What follows is a set of 18 point defects in crystals that contain tin, with the distance to the site's neighbours and maximum gap near the Fermi level of each worked out by calculation with PBEsol in the unnamed code.

| crystal | crystal structure | defect | mean distance to neighbours (Å) | max. gap near the Fermi level (eV) |
|---|---|---|---|---|
| ZrPtSnSe6 | – | Bi-doped, sheet, cell of 36 atoms | 2.8938 | 0.745 |
| Zr2AuIrSn2 | R3m | Fe-doped, cell of 24 atoms | 2.6451 | 0.907 |
| MgSnAsP | I2_12_12_1 | In-doped, cell of 32 atoms | 2.5842 | 0.855 |
| AlAgSnTe4 | I-4 | Si-doped, cell of 35 atoms | 2.5433 | 0.270 |
| ZnSnP2 | I-42d | Mg-doped, cell of 40 atoms | 2.5107 | 0.812 |
| CaSnO3 | R-3 | S-doped, cell of 40 atoms | 2.5074 | 2.562 |
| Ba2SnO4 | I4/mmm | Se-doped, cell of 35 atoms | 2.4872 | 2.225 |
| Si3Ge4Sn | P-43m | Al-doped, cell of 32 atoms | 2.4366 | 0.247 |
| Si5Ge6Sn | C2 | Ga-doped, cell of 48 atoms | 2.4334 | 0.341 |
| SnS2 | Fd-3m | 12.5% Si | 2.3417 | 0.842 |
| SnO2 | Pbcn | 6.25% F | 2.2238 | 0.778 |
| Cu2ZnSnS4 | I-4 | 12.5% Si | 2.1776 | 0.217 |
| Si2SnO6 | C2 | In-doped, cell of 36 atoms | 2.0236 | 3.210 |
| CdSiSnO5 | C2/c | In-doped, cell of 32 atoms | 2.0217 | 1.623 |
| SnC | P6_3mc | 6.25% V, +0.8% biaxial strain in the (0001) plane | 2.0215 | 0.681 |
| ZnCdSn2O6 | R3 | Ta-doped, cell of 40 atoms | 2.0091 | 1.379 |
| SiGeSn2O8 | P2 | Sb-doped, cell of 48 atoms | 1.9908 | 1.639 |
| Si2Ge3SnN8 | Pm | V-doped, cell of 42 atoms | 1.9240 | 1.170 |

As far as this table goes, the distance to the site's neighbours and the maximum gap near the Fermi level seem to be unrelated.